Band gaps of crystals that contain gallium

In this section we compare 8 crystals that contain gallium. With TM in VASP, we calculate their band gaps, which the table lists. For the geometry, we rely on a prior relaxation with HSE06. We obtain the mean atomic mass from the formula, not from the calculations.

```json
[
  {"crystal": "NbGaO4 (P2/c)", "mean atomic mass (u)": 37.8, "band gap (eV)": 3.3},
  {"crystal": "Ga2O3 (Pbcn)", "mean atomic mass (u)": 37.5, "band gap (eV)": 2.7},
  {"crystal": "GaBiTeO6 (P312)", "mean atomic mass (u)": 55.8, "band gap (eV)": 2.6},
  {"crystal": "AlGaTeS2 (Pmm2)", "mean atomic mass (u)": 57.7, "band gap (eV)": 2.5},
  {"crystal": "Al4GaAsP4 (Cm)", "mean atomic mass (u)": 37.6, "band gap (eV)": 1.5},
  {"crystal": "Al4GaAs3P2 (Imm2)", "mean atomic mass (u)": 46.4, "band gap (eV)": 1.4},
  {"crystal": "GaAlAs2 (P3m1)", "mean atomic mass (u)": 61.6, "band gap (eV)": 1.1},
  {"crystal": "GaAlSb2 (P3m1)", "mean atomic mass (u)": 85.1, "band gap (eV)": 0.4}
]
```

Crystals with a higher mean atomic mass tend to have a smaller band gap. The trend breaks for GaBiTeO6 and Al4GaAsP4. Although the mean atomic mass of GaBiTeO6 is higher (55.8 u, compared with 37.6 u for Al4GaAsP4), the band gap of GaBiTeO6 is larger (2.6 eV, compared with 1.5 eV). The largest band gap we find is that of NbGaO4, 3.3 eV, and the smallest band gap is that of GaAlSb2, 0.4 eV. The mean atomic mass is almost the same for NbGaO4 (37.8 u) and Al4GaAsP4 (37.6 u). Their band gaps, 3.3 eV and 1.5 eV, are clearly different. The mean band gap is 2.9 eV for the 3 crystals that contain oxygen, compared with 1.4 eV for the rest of the table.